The minimum direct gaps of 9 crystals that contain selenium were calculated with LDA in GPAW and are tabulated below. All structures are those obtained by prior relaxation with PBE+D3(BJ). The column for mean atomic mass reflects the formula alone, not the calculations. Calculations of this kind do not show whether all of these crystals can be made, and some exist only on paper.

```
crystal            mean atomic mass (u)  minimum direct gap (eV)
LiHf2CuSe5 (Cmcm)                 91.37                     0.29
ZrHfSe2S2 (P2/m)                  81.96                     0.48
CdSe (P3_221)                     95.69                     0.52
HfSeS (P2_1/m)                    96.51                     0.62
Mo2TeSe3 (Pmm2)                   92.74                     0.82
WMoSe4 (Cc)                       99.28                     0.94
AlGaIn2Se6 (Cm)                   80.02                     1.03
Hf5Se2S8 (P-3m1)                  87.12                     1.14
W3MoTe2Se6 (P3m1)                114.71                     1.14
```

The table shows no clear relation between mean atomic mass and minimum direct gap. The mean atomic mass of LiHf2CuSe5 (91.37 u) is close to that of Mo2TeSe3 (92.74 u), while the minimum direct gap is 0.29 eV and 0.82 eV respectively. Crystals that contain molybdenum, 3 in number, average a minimum direct gap of 0.97 eV, the others 0.68 eV.